## Computed formation energy and lattice parameter a across crystals of the Cu3Au type

Listed below are the formation energy and lattice parameter a of 12 crystals of the Cu3Au type. The numbers come from calculations with PET-OMAD-S as the method and UPET as the code. No calculation enters the mean atomic mass, which follows from the composition given by each formula.

| crystal | mean atomic mass (u) | formation energy (eV/atom) | a (Å) |
|---|---|---|---|
| TiPt3 | 158.3 | -0.882 | 3.897 |
| Sc3Sn | 63.4 | -0.483 | 4.437 |
| LaPb3 | 190.1 | -0.372 | 4.905 |
| Mg3P | 26.0 | -0.165 | 4.210 |
| Mg3Bi | 70.5 | -0.152 | 4.564 |
| NaIn3 | 91.9 | -0.106 | 4.618 |
| CuPd3 | 95.7 | -0.052 | 3.808 |
| AuSn3 | 138.3 | 0.022 | 4.558 |
| Cu3Rh | 73.4 | 0.063 | 3.629 |
| RhRu3 | 101.5 | 0.097 | 3.768 |
| SrLa3 | 126.1 | 0.149 | 5.308 |
| Li3La | 39.9 | 0.346 | 4.777 |

The largest lattice parameter a in this set belongs to SrLa3 (5.308 Å) and the smallest to Cu3Rh (3.629 Å). In these data the lattice parameter a does not follow the mean atomic mass in any evident way. For the 3 crystals that contain lanthanum, the lattice parameter a averages 4.997 Å. The others average 4.165 Å.